**Effective hole mass, band gap and effective electron mass for crystals of space group R3**

This table holds 7 crystals of space group R3. Its columns give the effective hole mass, band gap and effective electron mass. All values came from MS2 calculations in GPAW. The crystal structures had been relaxed with r2SCAN before these calculations.

```
crystal     hole mass (mₑ)  band gap (eV)  electron mass (mₑ)
Sc2GaInS6             1.75          1.983                0.50
Sc2GaInO6             2.04          3.511                0.41
LuAlGa2O6             2.05          3.419                0.31
Ge7C5                 0.30          0.689                0.33
Sc2GaInSe6            1.35          1.255                0.28
LuAlGa2S6             0.96          1.518                0.24
LuAlGa2Se6            0.77          0.706                0.12
```

- Of all the crystals, Sc2GaInO6 reached the largest band gap: 3.511 eV. Ge7C5 had the smallest band gap: 0.689 eV.
- A larger effective hole mass generally went with a larger band gap. This was a tendency, not a strict rule.
- An exception appeared with LuAlGa2O6. Its effective hole mass of 2.05 mₑ exceeded the 2.04 mₑ of Sc2GaInO6. Its band gap of 3.419 eV was nonetheless smaller than that of Sc2GaInO6, which was 3.511 eV.
- Consider Sc2GaInO6 3.511 eV, Sc2GaInS6 1.983 eV, Sc2GaInSe6 1.255 eV. Only one element changed, moving down a group. The band gap decreased every time.